The table gives formation energy, shear modulus and Poisson's ratio of 8 crystals that contain tellurium. These are calculated values, obtained with LDA in CP2K.

```
crystal    structure  formation energy (eV/atom)  shear modulus (GPa)  Poisson's ratio
Ge7TeSe6        C2/m                      -0.185                   52           0.1949
Mo2TeSe2S        R3m                      -0.624                   37           0.2202
Cd4TeSe2S       Pmmm                      -0.417                   34           0.3021
BiSbTe3         P2/m                      -0.148                   25           0.2460
Bi4Te4SeS       P2/m                      -0.278                   24           0.2492
GeSnTeSe        Pmm2                      -0.165                   18           0.3227
ZnSnTeSe          Pm                      -0.266                   17           0.1781
Cd2TeSe          R3m                      -0.432                   15           0.3598
```

The formation energy of BiSbTe3 is the highest in the set (-0.148 eV/atom). The formation energy of Mo2TeSe2S is the lowest (-0.624 eV/atom). There is no clear trend between the formation energy and the Poisson's ratio here. For crystals that contain sulfur (3 of them), the average formation energy is -0.440 eV/atom. For the others it is -0.239 eV/atom.

Whether each of these crystals can actually be made is not shown by these calculations. Some are known only on paper.